The table below lists 9 crystals of three elements with their formation energy, product of resistivity and mean free path, electron–phonon coupling constant and density of states near the Fermi level, all of them calculated with r2SCAN in the unnamed code.

```
crystal           formation energy (eV/atom)  resistivity × mean free path (×10⁻¹⁶ Ω m²)  electron–phonon coupling λ  DOS within 0.2 eV of the Fermi level (states/eV per atom)
Al3Ni2Rh (P-3m1)                      -0.799                                         8.1                        0.44                                                      0.540
Ti2CuW (P4/mmm)                       -0.056                                         8.5                        0.64                                                      0.946
Cu4PdSn (F-43m)                       -0.058                                         9.2                        0.61                                                      0.474
InCu4Ag (F-43m)                        0.007                                         9.2                        0.35                                                      0.360
HfNbN2 (Pmm2)                         -1.388                                        11.6                        0.57                                                      0.538
AgPtMo2 (Pmm2)                         0.121                                        11.8                        0.42                                                      0.536
InCu4Sn (F-43m)                        0.037                                        13.3                        0.31                                                      0.230
BaMgGa3 (I-4m2)                       -0.454                                        19.7                        0.53                                                      0.342
TiNiSi4 (R-3m)                        -0.345                                        21.7                        0.30                                                      0.317
```

Ti2CuW comes out with the largest electron–phonon coupling constant in the table, 0.64, while TiNiSi4 has the smallest, 0.30. There is a tendency here: where the electron–phonon coupling constant is larger, the density of states near the Fermi level is usually higher too. An exception is Cu4PdSn: its electron–phonon coupling constant is larger than that of Al3Ni2Rh (0.61 against 0.44), yet its density of states near the Fermi level is lower (0.474 states/eV per atom against 0.540 states/eV per atom).